## Calculated density of states near the Fermi level and substitution energy: point defects in crystals that contain boron

Below are density of states near the Fermi level and substitution energy for 16 point defects in crystals that contain boron. The values were computed with PBEsol, using GPAW.

| crystal | crystal structure | defect | DOS within 0.4 eV of the Fermi level (states/eV per atom) | substitution energy (eV) |
|---|---|---|---|---|
| B4PN3 | Pmm2 | Te-doped, cell of 32 atoms | 0.05 | 6.8 |
| GaBSb2 | R3m | Sn-doped, cell of 28 atoms | 0.11 | -0.3 |
| AlBSb2 | P3m1 | Sn-doped, cell of 36 atoms | 0.12 | -0.2 |
| SrZrB4C4 | P4/m | Y-doped, cell of 40 atoms | 0.13 | -1.3 |
| InBP2 | R3m | Ge-doped, cell of 28 atoms | 0.16 | -0.1 |
| MgScB4 | Pmmm | In-doped, cell of 24 atoms | 0.21 | 1.8 |
| OsB2 | Pmmn | Mn-doped, cell of 24 atoms | 0.23 | -0.8 |
| AlMoB | Cmcm | Cd-doped, cell of 30 atoms | 0.23 | 1.5 |
| Ta3B4 | Immm | Ti-doped, cell of 35 atoms | 0.26 | -1.1 |
| Sc3B5As8 | Pm | C-doped, cell of 32 atoms | 0.32 | 2.0 |
| MnB2 | P6/mmm | Fe-doped, cell of 24 atoms | 0.32 | 0.7 |
| NbMoB4 | P6/mmm | Hf-doped, cell of 24 atoms | 0.37 | -0.8 |
| VBO3 | R-3c | Hf-doped, cell of 40 atoms | 0.40 | -2.7 |
| CrFeB4 | P-6m2 | Ni-doped, cell of 24 atoms | 0.46 | 0.9 |
| Ti4Al2BC | P-3m1 | O-doped, cell of 32 atoms | 0.57 | -3.8 |
| Mo5SiB2 | I4/mcm | Zn-doped, cell of 32 atoms | 0.60 | 1.6 |

For these crystals, substitution energy and density of states near the Fermi level are not related in any evident way.

All defects are neutral, and their energies are for atom exchange with the pure elements.